For 13 films that contain scandium I computed the mean nearest-neighbour distance, minimum direct gap, surface energy and electron affinity with PBE. The calculations were carried out in Quantum ESPRESSO, and the table summarizes the results.

| crystal | crystal structure | film | mean nearest-neighbour distance (Å) | minimum direct gap (eV) | surface energy (J/m²) | electron affinity (eV) |
|---|---|---|---|---|---|---|
| YScN2(110) | P4/mmm | 7.1 Å | 2.27 | 0.2 | 0.949 | 2.97 |
| Y2Sc2InN5(110) | I4/mmm | 4.8 Å | 2.21 | 1.0 | 0.865 | 2.29 |
| Sc5AlN6(100) | C2/m | 13.4 Å | 2.16 | 0.2 | 1.050 | 3.20 |
| ScN(110) | rock salt | 9.6 Å | 2.12 | 0.8 | 2.599 | 2.92 |
| Sc3Al2N5(010) | Immm | 4.4 Å | 2.09 | 1.1 | 0.926 | 2.68 |
| Sc2GaN3(10-10) | P-3m1 | 10.9 Å | 2.06 | 1.3 | 2.560 | 3.26 |
| ScInO3(11-20) | R3c | 10.9 Å | 2.06 | 2.0 | 1.248 | 4.55 |
| Sc2O3(0001) | R-3c | 7.2 Å | 2.04 | 4.9 | 1.137 | 3.45 |
| ScAlInN3(11-20) | P3m1 | 6.3 Å | 2.01 | 0.2 | 1.778 | 4.32 |
| YSc2AlN4(11-20) | R3m | 4.8 Å | 2.01 | 1.2 | 2.177 | 2.39 |
| Sc3AlN4(11-20) | R-3m | 6.3 Å | 2.01 | 1.5 | 2.355 | 2.54 |
| ScGaN2(11-20) | P3m1 | 10.2 Å | 1.96 | 1.9 | 1.272 | 2.49 |
| ScGaO3(001) | C2/m | 11.7 Å | 1.89 | 2.5 | 1.378 | 4.08 |

The electron affinity ranges from 2.29 eV for Y2Sc2InN5(110) to 4.55 eV for ScInO3(11-20). Knowing the electron affinity of a crystal here gives no clear indication of its minimum direct gap. Of the crystals in the table, 3 contain oxygen. Their electron affinity averages 4.03 eV, against 2.91 eV for all others.